Crystals of space group C2: Young's modulus and mean nearest-neighbour distance

For 13 crystals of space group C2, the Young's modulus and mean nearest-neighbour distance were calculated with MACE-MPA-0 using MACE 0.3.16. The results are collected in the following table.

| crystal | Young's modulus (GPa) | mean nearest-neighbour distance (Å) |
|---|---|---|
| HfSiGeSnO8 | 31 | 1.742 |
| Si2TeO3 | 62 | 1.794 |
| Hf3Si3N8 | 151 | 1.804 |
| V2MnCdO7 | 75 | 1.826 |
| HfWO5 | 165 | 1.922 |
| Zr6HfGeO16 | 104 | 2.007 |
| Lu3Y3Ta2O14 | 207 | 2.092 |
| AuPd5C2 | 82 | 2.098 |
| Al5Sb2As2P | 84 | 2.469 |
| AlGa2In2As5 | 68 | 2.531 |
| Ta2WSi4Ge2 | 362 | 2.579 |
| Ta3Si5Ge | 374 | 2.591 |
| Ta3SiGe5 | 307 | 2.661 |

The data suggest that mean nearest-neighbour distance and Young's modulus are linked, in the sense that a higher Young's modulus is mostly found together with a larger mean nearest-neighbour distance. Against this tendency, AlGa2In2As5 has a larger mean nearest-neighbour distance than Hf3Si3N8 (2.531 Å and 1.804 Å) but a lower Young's modulus (68 GPa and 151 GPa). The mean nearest-neighbour distance ranges from 1.742 Å for HfSiGeSnO8 to 2.661 Å for Ta3SiGe5.